**Formation energy, minimum optical phonon frequency and maximum zone-centre phonon frequency without LO shift for a set of crystals that contain tellurium**

This entry collects calculated values of the formation energy, minimum optical phonon frequency and maximum zone-centre phonon frequency without LO shift for 6 crystals that contain tellurium. All calculations were carried out in VASP at the r2SCAN level.

| crystal | formation energy (eV/atom) | min. optical phonon at Γ (cm⁻¹) | max. phonon at Γ, no LO shift (cm⁻¹) |
|---|---|---|---|
| HfTeH2O6 (R-3) | -1.692 | -1429.8 | 1353.11 |
| Al2TeS (P4/mmm) | -0.268 | -211.5 | 288.82 |
| AgAuTe4 (P2/c) | -0.094 | 42.8 | 169.57 |
| Be2TeSe (I-42d) | -0.675 | 116.7 | 568.35 |
| MgBeHg2Te4 (P3m1) | -0.396 | 16.6 | 450.71 |
| PtTe (P4_2/mmc) | -0.321 | 80.2 | 216.51 |

At the upper end of the formation energy values stands AgAuTe4, with -0.094 eV/atom. At the lower end stands HfTeH2O6, with -1.692 eV/atom. The maximum zone-centre phonon frequency without LO shift and the formation energy tend to move in opposite directions: where the maximum zone-centre phonon frequency without LO shift is higher, the formation energy is mostly lower. The tendency does not hold for Al2TeS and PtTe. With a maximum zone-centre phonon frequency without LO shift of 288.82 cm⁻¹, Al2TeS exceeds PtTe (216.51 cm⁻¹) in this respect, but its formation energy of -0.268 eV/atom is higher than that of PtTe, which is -0.321 eV/atom. In the table below, a negative frequency denotes an imaginary mode. Its presence indicates that the structure is not stable in this form.